For 18 crystals that contain zirconium I have computed the formation energy and mean nearest-neighbour distance with r2SCAN, using VASP 6.6.1. The results are collected in the table below.

```
crystal             formation energy (eV/atom)  mean nearest-neighbour distance (Å)
Zr2Cu3Ag (P3m1)                           0.19                                2.700
Zr2Ag (I4/mmm)                           -0.11                                3.024
ZrTiAl6 (I4mm)                           -0.48                                2.778
ZrNi2PtSi4 (Pm)                          -0.52                                2.363
ZrTaB2 (P4/mmm)                          -0.58                                2.364
ZrTa2C3 (C2/m)                           -0.88                                2.248
Zr2SeS (Imm2)                            -1.69                                2.684
Zr3N4 (R-3m)                             -1.81                                2.152
Zr5TiN6 (Pmmm)                           -1.96                                2.248
ZrSn2Pb3O9 (Amm2)                        -2.00                                2.108
Zr2HfGeO8 (Amm2)                         -3.19                                1.957
Ca2ZrTaO6 (P4/mmm)                       -3.23                                2.179
ZrHf2GeO8 (P2)                           -3.29                                1.971
NaLaZr2O6 (Fm-3m)                        -3.39                                2.231
Ca2ZrTiO6 (Fm-3m)                        -3.44                                2.122
NaLaZr2O6 (P4/mmm)                       -3.48                                2.216
SrCaZr2O6 (P4mm)                         -3.55                                2.134
BaSrZr2O6 (I-42m)                        -3.64                                2.224
```

There is a tendency, though not a strict one, for the mean nearest-neighbour distance to increase with the formation energy. A counterexample: Zr2HfGeO8 (formation energy -3.19 eV/atom, mean nearest-neighbour distance 1.957 Å) and BaSrZr2O6 (formation energy -3.64 eV/atom, mean nearest-neighbour distance 2.224 Å). The formation energy of Zr2HfGeO8 is higher, yet its mean nearest-neighbour distance is smaller. Likewise, ZrSn2Pb3O9 has a higher formation energy than NaLaZr2O6 (P4/mmm), at -2.00 eV/atom against -3.48 eV/atom, while its mean nearest-neighbour distance of 2.108 Å is nonetheless smaller than the value of 2.216 Å for NaLaZr2O6 (P4/mmm). The mean formation energy is -3.25 eV/atom for the 9 crystals that contain oxygen and -0.87 eV/atom for all the others.